**Calculated values of formation energy, density and volume per atom for crystals that contain oxygen**

Calculations with SevenNet-0 in SevenNet supply the formation energy, density and volume per atom of 9 crystals that contain oxygen, and the table collects the results. The mean atomic mass given in the table is not a result of the calculations but follows directly from the chemical formula.

```
crystal,formation energy (eV/atom),density (g/cm³),mean atomic mass (u),volume per atom (Å³)
LaCuSbO (P4/nmm),-1.681,6.65,85,21.2
CuBiO2 (Pma2),-0.778,7.50,76,16.9
LaLuCu2O4 (C2/m),-2.402,6.37,63,16.4
NaLaZr2O6 (Amm2),-3.128,5.00,44,14.6
ZrGeO4 (I-4m2),-2.393,4.84,38,13.0
BaSrTiRuO6 (P4mm),-2.472,6.09,47,12.8
LiAgPdO2 (Imm2),-0.722,6.59,51,12.8
ZrSi2GeO8 (I-4m2),-2.460,4.57,29,10.5
TiSi2SnO8 (Pmmm),-2.390,4.93,29,9.8
```

The two ends of the table in volume per atom are LaCuSbO, with 21.2 Å³, and TiSi2SnO8, with 9.8 Å³, the former having the largest volume per atom and the latter the smallest volume per atom. A general trend links the two properties, in that a larger volume per atom usually comes with a higher mean atomic mass. NaLaZr2O6 and LiAgPdO2 run against this tendency. NaLaZr2O6 has the larger volume per atom (14.6 Å³ against 12.8 Å³), while its mean atomic mass of 44 u is lower than the 51 u of LiAgPdO2. A calculation of this sort does not establish that a crystal can be made, and some of the crystals considered here exist only on paper.